Computed elastic constant C33, volume per atom and bulk modulus for crystals that contain antimony

For 7 crystals that contain antimony, the elastic constant C33, volume per atom and bulk modulus were obtained from PBE+D3 calculations in CP2K and are collected in the following table.

| crystal | structure | C33 (GPa) | volume per atom (Å³) | bulk modulus (GPa) |
|---|---|---|---|---|
| Al2SbAs | P3m1 | 130.51 | 26.4 | 59 |
| Al2SbAs | R3m | 121.29 | 26.3 | 59 |
| Al2SbAs | P-4m2 | 91.83 | 26.4 | 59 |
| GaIn2Sb3 | P3m1 | 82.12 | 33.9 | 43 |
| LiSbS2 | R-3m | 73.04 | 20.3 | 48 |
| LiSbTe2 | R-3m | 58.35 | 28.2 | 37 |
| AlBSbN | P-6m2 | 31.00 | 18.1 | 64 |

The smallest volume per atom is obtained for AlBSbN, with 18.1 Å³, and the largest for GaIn2Sb3, with 33.9 Å³. In most cases, the bulk modulus is lower where the volume per atom is larger. An exception is found for Al2SbAs (P3m1) and LiSbS2. The volume per atom of Al2SbAs (P3m1) is larger (26.4 Å³ against 20.3 Å³), yet its bulk modulus is higher (59 GPa against 48 GPa).